Maximum atomic spin moment and maximum gap near the Fermi level of point defects in crystals that contain silicon

With PBEsol+D3(BJ) in GPAW, the maximum atomic spin moment and maximum gap near the Fermi level were calculated for 6 point defects in crystals that contain silicon. The table collects the results. The geometries come from an earlier relaxation with PBE.

| crystal | crystal structure | defect | max. spin moment of an atom (μB) | max. gap near the Fermi level (eV) |
|---|---|---|---|---|
| SiO2 | P4_2/mnm | F interstitial, cell of 25 atoms | 0.379 | 3.445 |
| Si3Ge3N8 | C2 | Si vacancy (site 1 of 2), cell of 27 atoms | 0.242 | 1.911 |
| NaGaSi2O6 | C2/c | 25% Sb | 0.188 | 1.884 |
| Si3N4 | P6_3/m | S-doped, cell of 28 atoms | 0.128 | 1.770 |
| Si4SN4O | Cm | Si vacancy (4-fold site), cell of 29 atoms | 0.337 | 3.718 |
| Si2GeSnO8 | Cmmm | Si vacancy, cell of 23 atoms | 0.376 | 2.271 |

As a tendency, maximum gap near the Fermi level and maximum atomic spin moment rise together. Entries with a larger maximum gap near the Fermi level generally show a larger maximum atomic spin moment. One exception is the Si vacancy in Si4SN4O: its maximum gap near the Fermi level is larger than that of the F interstitial in SiO2 (3.718 eV against 3.445 eV), yet its maximum atomic spin moment is smaller, at 0.337 μB against 0.379 μB. At the top end of the maximum gap near the Fermi level range stands the Si vacancy in Si4SN4O with 3.718 eV. The bottom end is S-doped Si3N4 with 1.770 eV.